# Crystals that contain boron: band gap and effective hole mass

The following 7 crystals that contain boron are listed with their band gap and effective hole mass, as calculated in GPAW with revPBE.

```
crystal      structure  band gap (eV)  hole mass (mₑ)
GaBP2             P3m1           0.40            0.32
B2PN              P3m1           0.57            0.33
InBN2             P3m1           0.77            0.34
B6AsP2N3          P31m           0.47            0.35
Al2GaB3P3N3       P31m           0.94            0.41
AlGa2B3P3N3       P31m           0.65            0.41
ScBO3             R-3c           4.14            1.78
```

The table shows a tendency toward a larger band gap in crystals with a larger effective hole mass. B6AsP2N3 and B2PN depart from this. The effective hole mass of B6AsP2N3 is larger (0.35 mₑ against 0.33 mₑ), but its band gap is smaller (0.47 eV against 0.57 eV). The largest band gap belongs to ScBO3, at 4.14 eV. The smallest belongs to GaBP2, at 0.40 eV.